### Point defects in crystals that contain vanadium: maximum atomic spin moment and density of states near the Fermi level

This table gives calculated values of the maximum atomic spin moment and density of states near the Fermi level for 14 point defects in crystals that contain vanadium. The calculations were carried out with rev-vdW-DF2 in VASP 6.6.1.

\begin{tabular}{lrrrr}
\hline
crystal & crystal structure & defect & max. spin moment of an atom (μB) & DOS within 0.4 eV of the Fermi level (states/eV per atom) \\
\hline
VMo3SeS7 & P3m1 & 11.1\% Cr & 0.646 & 0.189 \\
VFeN2Cl2 & P-6m2 & 12.5\% S & 3.391 & 0.321 \\
VMoSe2S2 & P-6m2 & S-on-Mo antisite, cell of 24 atoms & 0.767 & 0.447 \\
HfVS4 & P-3m1 & Fe-doped, cell of 24 atoms & 2.094 & 0.484 \\
VMoTe4 & P-6m2 & 6.25\% Sb & 0.832 & 0.504 \\
VSbSe4 & P-6m2 & Ti-doped, +2\% biaxial strain in the (0001) plane, cell of 24 atoms & 1.065 & 0.560 \\
HfVTe4 & P2/m & Nb-doped, cell of 24 atoms & 1.526 & 0.577 \\
VMoTe3Se & P3m1 & Sb-doped, cell of 24 atoms & 0.782 & 0.581 \\
VS2 & P6\_3mc & Bi-doped, cell of 24 atoms & 1.121 & 0.617 \\
VMoS4 & P-6m2 & Mo vacancy, cell of 23 atoms & 0.620 & 0.666 \\
VCoTe4 & P-6m2 & W-doped, cell of 24 atoms & 0.541 & 0.685 \\
VClO & Pmmn & 12.5\% Co & 2.348 & 0.722 \\
VCrTe2Se2 & P-6m2 & Te-on-Cr antisite, cell of 24 atoms & 1.204 & 0.726 \\
VFeTe4 & P-6m2 & Te vacancy (next to 3 Fe), cell of 23 atoms & 1.435 & 0.781 \\
\hline
\end{tabular}

In this set, the Te vacancy in VFeTe4 stands at the top in density of states near the Fermi level, with 0.781 states/eV per atom, and VMo3SeS7 with 11.1% Cr at the bottom, with 0.189 states/eV per atom. In this table, the density of states near the Fermi level and the maximum atomic spin moment show no clear relation to each other. Little separates VClO with 12.5% Co and the Te-on-Cr antisite in VCrTe2Se2 in density of states near the Fermi level (0.722 states/eV per atom and 0.726 states/eV per atom), but their maximum atomic spin moment clearly differs, at 2.348 μB and 1.204 μB respectively.